The table below lists the ionisation energy and minimum direct gap of 11 films with (100) faces. All values were calculated with r2SCAN+D4 in VASP 6.6.1. The geometry of each crystal was fixed in advance by a relaxation with PBEsol.

| crystal | crystal structure | film | ionisation energy (eV) | minimum direct gap (eV) |
|---|---|---|---|---|
| GaInSb2(100) | Pmn2_1 | 8.9 Å | 4.976 | 1.5 |
| In4AsPN2(100) | – | 8 Å, As at the surface | 5.409 | 1.2 |
| In4SbPN2(100) | – | 8 Å, Sb at the surface | 5.261 | 1.3 |
| Mg3H2Cl4(100) | I4/mmm | 14.6 Å | 7.758 | 4.5 |
| GaIn2Sb3(100) | I-4m2 | 9.0 Å | 4.715 | 0.7 |
| MgZn2S3(100) | I-4m2 | 3.8 Å | 6.520 | 3.5 |
| Al2O3(100) | C2/m | 11.5 Å | 7.271 | 5.4 |
| In2PN(100) | – | 8 Å, P at the surface | 5.466 | 1.2 |
| SiO2(100) | P4_12_12 | 10.1 Å | 7.323 | 2.8 |
| KCdSb(100) | P4/nmm | 11.9 Å | 3.433 | 0.5 |
| Ga3As2N(100) | Imm2 | 3.7 Å | 5.717 | 2.5 |

Of the crystals in the table, Al2O3(100) has the largest minimum direct gap, 5.4 eV, and KCdSb(100) has the smallest, 0.5 eV. Broadly speaking, the minimum direct gap increases with the ionisation energy in this set, so that a higher ionisation energy generally means a larger minimum direct gap. Not every crystal fits this picture. For In2PN(100) the ionisation energy is 5.466 eV, which is higher than the 4.976 eV of GaInSb2(100), but for GaInSb2(100) the minimum direct gap is 1.5 eV, and that of In2PN(100), 1.2 eV, is smaller. A similar ionisation energy does not imply a similar minimum direct gap, as Al2O3(100) (7.271 eV, 5.4 eV) and SiO2(100) (7.323 eV, 2.8 eV) show. Of the crystals in the table, 5 contain indium. Their mean minimum direct gap is 1.2 eV, whereas the remaining crystals have a mean of 3.2 eV.